The workflow computed effective electron masses for 11 crystals that contain magnesium. It used PBE as the method and FLEUR MaX-R8.1 as the program. The results are collected in the following table. The mean atomic mass is not a calculated result. It follows directly from the chemical formula.

| crystal | mean atomic mass (u) | electron mass (mₑ) |
|---|---|---|
| MgZnCdTe3 (P3m1) | 97 | 0.10 |
| MgCdS2 (R-3m) | 50 | 0.29 |
| MgZnSeS (P3m1) | 50 | 0.18 |
| MgZnSeS (Pmm2) | 50 | 0.18 |
| MgZnCdS3 (P3m1) | 50 | 0.19 |
| MgZnCdO3 (P3m1) | 42 | 0.19 |
| MgZn2CdO4 (Amm2) | 41 | 0.18 |
| MgCl2 (rutile) | 32 | 0.37 |
| MgZnO2 (R-3m) | 30 | 0.27 |
| Mg4CdO5 (I4/m) | 29 | 0.29 |
| MgSiP2 (I-42d) | 29 | 0.36 |

The effective electron mass and the mean atomic mass mostly move in opposite directions. Where the effective electron mass is larger, the mean atomic mass is usually lower. MgCdS2 and MgZn2CdO4 are an example of an exception. Although the effective electron mass of MgCdS2 is larger, at 0.29 mₑ against 0.18 mₑ, its mean atomic mass is higher, at 50 u against 41 u. A further exception concerns MgCl2 and Mg4CdO5. Of the two, MgCl2 has the larger effective electron mass: 0.37 mₑ compared with 0.29 mₑ. Yet the mean atomic mass of MgCl2 is higher than that of Mg4CdO5: 32 u compared with 29 u.